**Films with (100) faces: density of states near the Fermi level and work function**

I ran r2SCAN calculations in VASP 6.6.1 on 9 films with (100) faces, and the table below collects their density of states near the Fermi level and work function. I used structures that had already been relaxed with PBEsol.

```
crystal         crystal structure                    film  DOS within 0.2 eV of the Fermi level (states/eV per atom)  work function (eV)
BaNiS2(100)                P4/nmm                   6.5 Å                                                      0.715                3.96
CaPd2SbAs(100)                  –  9 Å, Sb at the surface                                                      0.478                4.28
MnFe6(100)                   C2/m                  13.1 Å                                                      0.772                4.28
MnAlGe(100)                     –  8 Å, Mn at the surface                                                      0.366                4.67
NbMo2(100)                   Fmmm                   4.8 Å                                                      1.360                3.87
CaCo2P2(100)               I4/mmm                   7.6 Å                                                      0.484                4.14
TiVSi2Ge2(100)                 C2                   6.2 Å                                                      0.627                4.31
Zr3Ga2(100)                P4/mbm                   3.6 Å                                                      1.444                3.87
RuO2(100)                P4_2/mnm                   6.7 Å                                                      0.614                5.78
```

I see a tendency for a larger work function to go with a lower density of states near the Fermi level. It is not without exceptions. TiVSi2Ge2(100) and CaCo2P2(100) do not fit the tendency. With 4.31 eV against 4.14 eV, TiVSi2Ge2(100) has the larger work function, while its density of states near the Fermi level of 0.627 states/eV per atom is higher than the 0.484 states/eV per atom of CaCo2P2(100).